Calculations with PBEsol, performed in GPAW, provide the density of states near the Fermi level and formation energy of 10 crystals that contain iron, which are shown in the table. The mean atomic mass needs no calculation, since it is determined by the formula of each crystal.

<table>
<tr><th>crystal</th><th>structure</th><th>mean atomic mass (u)</th><th>DOS within 0.2 eV of the Fermi level (states/eV per atom)</th><th>formation energy (eV/atom)</th></tr>
<tr><td>Fe5Pt</td><td>P-3m1</td><td>79</td><td>1.18</td><td>0.1151</td></tr>
<tr><td>Fe7Ru</td><td>Im-3m</td><td>61</td><td>1.03</td><td>0.0702</td></tr>
<tr><td>Fe4Co5Pd</td><td>Cmmm</td><td>62</td><td>0.94</td><td>0.0663</td></tr>
<tr><td>Fe3Pt5</td><td>Pm</td><td>143</td><td>0.90</td><td>−0.0947</td></tr>
<tr><td>VFeSi2</td><td>P2_1</td><td>41</td><td>0.83</td><td>−0.5112</td></tr>
<tr><td>Fe2Ni5Pt</td><td>Pmmm</td><td>75</td><td>0.78</td><td>−0.1101</td></tr>
<tr><td>FeBiS3</td><td>R3m</td><td>72</td><td>0.72</td><td>−0.1926</td></tr>
<tr><td>LaFe2P2</td><td>I4/mmm</td><td>63</td><td>0.71</td><td>−1.0695</td></tr>
<tr><td>Ti2FeSeS3</td><td>Cm</td><td>47</td><td>0.55</td><td>−1.1910</td></tr>
<tr><td>FeCu2SnS4</td><td>I-42m</td><td>54</td><td>0.40</td><td>−0.3618</td></tr>
</table>

In this set, Fe5Pt stands at the top in density of states near the Fermi level, with 1.18 states/eV per atom, and FeCu2SnS4 at the bottom, with 0.40 states/eV per atom. The density of states near the Fermi level and the formation energy tend to rise together: most crystals with a higher density of states near the Fermi level also have a higher formation energy. A case that does not fit is that of VFeSi2 and FeBiS3. The density of states near the Fermi level is 0.83 states/eV per atom for VFeSi2 and 0.72 states/eV per atom for FeBiS3, and the formation energy is −0.5112 eV/atom and −0.1926 eV/atom, so the crystal with the higher density of states near the Fermi level here has the lower formation energy. Averaged over the 3 crystals that contain sulfur, the density of states near the Fermi level is 0.56 states/eV per atom. For the remaining crystals the mean is 0.91 states/eV per atom. Little separates FeBiS3 and LaFe2P2 in density of states near the Fermi level (0.72 states/eV per atom and 0.71 states/eV per atom), but their formation energy clearly differs, at −0.1926 eV/atom and −1.0695 eV/atom respectively.